For 6 crystals that contain selenium, band gap, density and volume per atom were calculated with B1WC, using VASP. The table gives the results.

```
crystal     structure  band gap (eV)  density (g/cm³)  volume per atom (Å³)
NaAl2AgSe4        I-4            2.8            4.173                24.908
ScCuSe2         I-42d            2.1            4.679                23.639
Sn2SeS3          R-3m            1.6            4.823                23.675
Sn4TeSeS6         R3m            1.1            4.939                24.483
MgAg2GeSe4        I-4            1.5            5.208                25.052
InCuSe2         I-42d            0.7            5.822                23.979
```

Sorting by band gap brings out an inverse trend. A larger band gap generally means a lower density. MgAg2GeSe4 and Sn4TeSeS6 go against this. MgAg2GeSe4 has the larger band gap (1.5 eV against 1.1 eV), yet its density is higher: 5.208 g/cm³ against 4.939 g/cm³. Of all entries, InCuSe2 shows the highest density (5.822 g/cm³) and NaAl2AgSe4 the lowest (4.173 g/cm³).